## The band gap and ionisation energy of films that contain calcium

For 9 films that contain calcium, the band gap and ionisation energy were calculated with HSE06@PBE, using GPAW. The results are collected in the table that follows. The geometries were not optimised in these calculations but taken from an earlier relaxation with r2SCAN.

<table>
<tr><th>crystal</th><th>crystal structure</th><th>film</th><th>band gap (eV)</th><th>ionisation energy (eV)</th></tr>
<tr><td>CaF2(111)</td><td>fluorite</td><td>12.6 Å</td><td>8.8</td><td>9.86</td></tr>
<tr><td>CaCl2(010)</td><td>Pnnm</td><td>16.0 Å</td><td>6.9</td><td>8.82</td></tr>
<tr><td>CaClF(11-20)</td><td>P6_3/mmc</td><td>5.9 Å</td><td>6.4</td><td>7.73</td></tr>
<tr><td>CaI2(001)</td><td>Pnnm</td><td>9.1 Å</td><td>4.8</td><td>6.87</td></tr>
<tr><td>CaH2(010)</td><td>Pnma</td><td>8.8 Å</td><td>4.2</td><td>5.09</td></tr>
<tr><td>CaSe(001)</td><td>rock salt</td><td>8.8 Å</td><td>3.4</td><td>5.34</td></tr>
<tr><td>CaC2(110)</td><td>I4/mmm</td><td>8.1 Å</td><td>2.9</td><td>5.80</td></tr>
<tr><td>SrCaZn4P4(010)</td><td>C2/m</td><td>6.0 Å</td><td>1.5</td><td>4.54</td></tr>
<tr><td>Ca2Si(111)</td><td>antifluorite</td><td>8.3 Å</td><td>1.4</td><td>3.08</td></tr>
</table>

A larger band gap usually goes along with a higher ionisation energy, although the pattern is not strict. The tendency does not hold everywhere. For CaH2(010), the band gap is 4.2 eV, above the 2.9 eV of CaC2(110), but the ionisation energy of CaH2(010), 5.09 eV, is lower than that of CaC2(110), 5.80 eV. Among these crystals, CaF2(111) has the largest band gap, at 8.8 eV, and Ca2Si(111) the smallest, at 1.4 eV.